**Results for crystals of four elements: formation energy and maximum atomic spin moment**

The table below lists the formation energy and maximum atomic spin moment of 15 crystals of four elements, which I calculated with PBEsol in Quantum ESPRESSO. Unlike the other values, the mean atomic mass follows from the chemical formula and not from the calculations.

```
crystal      structure  mean atomic mass (u)  formation energy (eV/atom)  max. spin moment of an atom (μB)
FeNi3Ag2O8        R-3m                  41.1                      -0.763                               1.2
Sr2HfMnO6         I4/m                  50.5                      -2.941                               2.4
Fe3CoNiPd         Amm2                  65.3                       0.009                               2.8
Mn3Cu3Sb2P        P3m1                  70.0                       0.160                               3.7
LaNi3B4O12         R32                  27.5                      -1.926                               0.8
Mn3In2Ru3C2       Pmmm                  72.2                      -0.008                               2.3
FeCuS2O8          C2/m                  26.0                      -1.259                               3.6
InFeH2O4          Amm2                  29.6                      -1.308                               3.6
Ba2La2MnO6      I4/mmm                  63.9                      -2.699                               3.0
La2TiInO6          R-3                  53.7                      -2.903                               0.5
LaFe3B4O12         R32                  27.1                      -2.162                               3.8
Sr2TiMnO6        Fm-3m                  37.4                      -2.851                               2.3
KTiPCl             R3m                  38.3                      -1.016                               0.7
Zr3Ta2CrC6        P3m1                  63.3                      -0.668                               1.5
Sr2NbRuO6       P4/mcc                  46.5                      -2.510                               0.4
```

Knowing the maximum atomic spin moment of a crystal in this table tells us little about its formation energy. I find the largest maximum atomic spin moment for LaFe3B4O12, at 3.8 μB, and the smallest for Sr2NbRuO6, at 0.4 μB.